# Table of effective hole mass and band gap for crystals of three elements

This entry collects the effective hole mass and band gap of 14 crystals of three elements. The values are results of PBEsol+D3 calculations performed with GPAW. All structures used here were first relaxed with r2SCAN. Unlike the other columns, the mean atomic mass requires no calculation, being fixed by the formula.

| crystal | hole mass (mₑ) | mean atomic mass (u) | band gap (eV) |
|---|---|---|---|
| Si3CN4 (Pm) | 0.564 | 19 | 0.85 |
| AlGa2P3 (Cm) | 0.246 | 43 | 1.47 |
| SiCN2 (Pmn2_1) | 0.553 | 17 | 1.49 |
| Ga5As3P2 (Imm2) | 0.139 | 64 | 0.92 |
| AlGa2N3 (Imm2) | 0.467 | 35 | 2.53 |
| Zn3BeS4 (P3m1) | 0.484 | 42 | 2.49 |
| LiMgSb (P6_3mc) | 0.198 | 51 | 1.04 |
| MgZn5Te6 (Pmm2) | 0.209 | 93 | 1.27 |
| Cd3Se2S (Cmc2_1) | 0.204 | 88 | 0.58 |
| SiC3N4 (Pm) | 0.710 | 15 | 1.42 |
| Zn5Cd3S8 (P3m1) | 0.536 | 58 | 1.12 |
| Al2CdTe4 (I-4) | 0.323 | 97 | 1.62 |
| AlGa2As3 (Cm) | 0.122 | 65 | 0.77 |
| Al3InP4 (P-4m2) | 0.307 | 40 | 1.43 |

As a rule, the mean atomic mass and the effective hole mass move in opposite directions in this table, although individual crystals may depart from this. An exception is found in Al2CdTe4 and LiMgSb. The mean atomic mass of Al2CdTe4 is higher (97 u against 51 u), but its effective hole mass, at 0.323 mₑ, is larger than that of LiMgSb, at 0.198 mₑ. Averaged over the 3 crystals that contain carbon, the effective hole mass amounts to 0.609 mₑ. For the others, the average is 0.294 mₑ.